### Calculated density, volume per atom and formation energy of crystals that contain gallium

The following table reports calculated density, volume per atom and formation energy for 9 crystals that contain gallium. The calculations were made with PET-MAD-S 1.6, and UPET 0.3.1 was used throughout. The mean atomic mass given in the table is determined by the composition alone and does not derive from the calculations.

| crystal | density (g/cm³) | volume per atom (Å³) | formation energy (eV/atom) | mean atomic mass (u) |
|---|---|---|---|---|
| GaAlN2 (Pmc2_1) | 4.8 | 10.90 | -1.1643 | 31.18 |
| Al2Ga3In3N8 (Cm) | 5.9 | 12.63 | -0.6277 | 44.98 |
| GaBP2 (P-4m2) | 3.8 | 15.58 | -0.2869 | 35.62 |
| BaGaCuF6 (P312) | 4.5 | 15.88 | -2.9505 | 42.73 |
| AlGa2BP4 (Pm) | 3.5 | 18.01 | -0.4004 | 37.64 |
| AlGa4As5 (Imm2) | 4.9 | 22.83 | -0.4772 | 68.05 |
| GaInSbAs (Pmm2) | 5.5 | 28.61 | -0.2806 | 95.31 |
| GaIn3Sb4 (Cm) | 5.6 | 33.42 | -0.2272 | 112.65 |
| GaIn5Sb6 (P3m1) | 5.6 | 33.98 | -0.2151 | 114.53 |

In general, a higher formation energy is accompanied by a larger volume per atom, though the relation is not strict. The tendency does not hold for Al2Ga3In3N8 and BaGaCuF6. With a formation energy of -0.6277 eV/atom, Al2Ga3In3N8 lies above BaGaCuF6 at -2.9505 eV/atom, yet the volume per atom of Al2Ga3In3N8 is smaller, with 12.63 Å³ against 15.88 Å³. A further exception is found in GaBP2 and AlGa4As5: GaBP2 has the higher formation energy (-0.2869 eV/atom against -0.4772 eV/atom), yet its volume per atom (15.58 Å³) is smaller than that of AlGa4As5 (22.83 Å³). The formation energy ranges from -2.9505 eV/atom for BaGaCuF6 to -0.2151 eV/atom for GaIn5Sb6.